For 8 crystals that contain yttrium, the band gaps were calculated with PBEsol using FLEUR, and the results are collected in the following table. Relaxed structures were taken from a prior step with PBE. No calculation is needed for the mean atomic mass, which is given by the formula.

| crystal | structure | band gap (eV) | mean atomic mass (u) |
|---|---|---|---|
| YGaN2 | P4/mmm | 0.000 | 46.7 |
| YPt2Si2 | P4/nmm | 0.000 | 107.0 |
| YNb | R-3m | 0.000 | 90.9 |
| YCu | CsCl type | 0.000 | 76.2 |
| YSc4Al2N7 | C2/m | 0.344 | 30.1 |
| YSc2Al2InN6 | C2 | 1.428 | 36.0 |
| YScAl2N4 | Pm | 2.241 | 30.5 |
| LaYGa2O6 | P4/mmm | 2.945 | 46.3 |

Where the band gap is larger, the mean atomic mass is mostly lower. An exception to the tendency is found in LaYGa2O6 and YSc4Al2N7, where the band gap is larger for LaYGa2O6 (2.945 eV versus 0.344 eV) while the mean atomic mass of LaYGa2O6 is higher (46.3 u versus 30.1 u).